Using PET-OMat-S+D3(BJ) in UPET 0.3.1, we computed the formation energy and lattice parameter a of 15 crystals of space group P31m that contain nitrogen. The table summarizes what came out.

| crystal | formation energy (eV/atom) | a (Å) |
|---|---|---|
| In6As5N | -0.10 | 7.23 |
| ScIn5N6 | -0.33 | 6.14 |
| GaIn5N6 | -0.13 | 6.06 |
| AlIn5N6 | -0.28 | 6.02 |
| In5BN6 | -0.11 | 5.88 |
| Mg3SiSn2N6 | -0.64 | 5.73 |
| AlGa3In2N6 | -0.55 | 5.72 |
| GaIn2B3P3N3 | -0.31 | 5.71 |
| Sc2Al3InN6 | -1.27 | 5.69 |
| AlGa9In2N12 | -0.57 | 5.62 |
| Zr2TiZn3N6 | -1.01 | 5.57 |
| Al2Ga9InN12 | -0.72 | 5.56 |
| Mg3Si2SnN6 | -0.85 | 5.52 |
| Al2GaB3P3N3 | -0.72 | 5.48 |
| ZrTi2Zn3N6 | -0.96 | 5.44 |

Of the crystals listed, In6As5N has the highest formation energy (-0.10 eV/atom) and Sc2Al3InN6 has the lowest formation energy (-1.27 eV/atom). Sorting by formation energy and by lattice parameter a gives broadly similar orders, since crystals with a higher formation energy tend to have a larger lattice parameter a. When Al2GaB3P3N3 and Sc2Al3InN6 are compared, the tendency is reversed: Al2GaB3P3N3 has the higher formation energy, -0.72 eV/atom against -1.27 eV/atom, yet its lattice parameter a is smaller, 5.48 Å against 5.69 Å.